The table below covers 12 crystals of space group R3m that contain tellurium. The mean nearest-neighbour distances in it were calculated with rev-vdW-DF2, using VASP. Unlike the other values, the mean atomic mass doesn't come from a calculation. The formula fixes it.

```
crystal      mean nearest-neighbour distance (Å)  mean atomic mass (u)
SnPbTe3                                    3.059                   142
SnPb4TeSe4                                 3.081                   139
BiSbTe2Se                                  3.039                   133
AlBiSb2Te6                                 2.994                   125
Ge2BiSbTe5                                 2.975                   124
InTe                                       2.840                   121
BiSb3Te3Se3                                2.985                   119
GaGeSbTe4                                  2.922                   111
MoTeSe                                     2.611                   101
Mg3HgTe4                                   2.808                    98
Sc2Ge3Te6                                  2.838                    98
MoTeS                                      2.529                    85
```

Now compare mean nearest-neighbour distance with mean atomic mass: crystals with a larger mean nearest-neighbour distance mostly have a higher mean atomic mass too. If you compare Sc2Ge3Te6 with MoTeSe, it goes against the trend. Sc2Ge3Te6 has the larger mean nearest-neighbour distance (2.838 Å against 2.611 Å), and still its mean atomic mass (98 u) is lower than that of MoTeSe (101 u). Among these crystals, SnPb4TeSe4 has the largest mean nearest-neighbour distance, 3.081 Å, while MoTeS has the smallest, 2.529 Å.